The band gap, effective electron mass, volume per atom and density of 7 crystals that contain zinc were computed with PBE. VASP was used for all runs, and the table shows the results.

| crystal | structure | band gap (eV) | electron mass (mₑ) | volume per atom (Å³) | density (g/cm³) |
|---|---|---|---|---|---|
| Zn3AlGa2Tl3O12 | Cm | 0.50 | 0.142 | 12.6 | 7.327 |
| ZnCdCo4O8 | F-43m | 0.66 | 1.054 | 10.2 | 6.269 |
| MgZn3Ge2Sn2N8 | P1 | 0.97 | 0.121 | 12.9 | 5.746 |
| Zn3SiO5 | P4/nmm | 1.74 | 0.275 | 11.0 | 5.102 |
| ZnCdSeS | Cm | 0.99 | 0.105 | 24.8 | 4.839 |
| LiZnF3 | Cmcm | 4.34 | 0.570 | 10.8 | 3.984 |
| MgZnSi2N4 | P2_1 | 3.52 | 0.346 | 10.7 | 3.916 |

The density ranges from 3.916 g/cm³ for MgZnSi2N4 to 7.327 g/cm³ for Zn3AlGa2Tl3O12. As a tendency, the band gap is smaller in crystals whose density is higher. An exception to the trend: Zn3SiO5 has a higher density than ZnCdSeS (5.102 g/cm³ against 4.839 g/cm³), but a larger band gap (1.74 eV against 0.99 eV). With PBE, volumes tend to be slightly too large. This makes the densities slightly too low.